Computed volume per atom, Fermi velocity and density of states near the Fermi level for crystals that contain antimony

What follows are the calculated volume per atom, Fermi velocity and density of states near the Fermi level of 12 crystals that contain antimony. The method was vdW-DF-cx, and the program was SIESTA. The calculations did not produce the mean atomic mass. It follows from the formula of each crystal.

```
crystal,volume per atom (Å³),mean atomic mass (u),mean Fermi velocity (×10⁵ m/s),DOS within 0.2 eV of the Fermi level (states/eV per atom)
MnNiSb (half-Heusler),16.78,78,8.03,0.246
InCo2Sb (P-6m2),16.96,89,3.73,0.892
InNi2Sb (P-6m2),17.00,88,6.22,0.542
Cu2AgSb (P-6m2),17.94,89,8.58,0.448
TaSbCl (P3m1),21.93,113,5.29,0.429
MnAuSb (half-Heusler),22.01,125,4.29,0.462
NbSbCl (P3m1),22.28,83,4.13,0.548
NbSbBr (P3m1),23.83,98,3.51,0.693
GaInSb2 (R-3m),26.18,107,8.74,0.605
TlNiSb2 (P-4m2),29.40,127,4.48,0.440
In2BiSb (P4mm),29.49,140,6.44,0.272
SbI2 (I4/mmm),31.99,125,5.47,0.578
```

Look down the table, and a pattern appears. A larger volume per atom generally goes with a higher mean atomic mass. NbSbCl and InCo2Sb break the pattern. The volume per atom of NbSbCl, 22.28 Å³, is larger than the 16.96 Å³ of InCo2Sb. Even so, its mean atomic mass is lower: 83 u against 89 u.

GaInSb2 and MnAuSb also go against the trend. GaInSb2 has the larger volume per atom, at 26.18 Å³ against 22.01 Å³. Yet its mean atomic mass of 107 u is lower than the 125 u of MnAuSb. By volume per atom, MnAuSb and NbSbCl are close to twins, at 22.01 Å³ and 22.28 Å³. By mean atomic mass, they are clearly apart, at 125 u and 83 u. The volume per atom spans a range from 16.78 Å³ for MnNiSb to 31.99 Å³ for SbI2.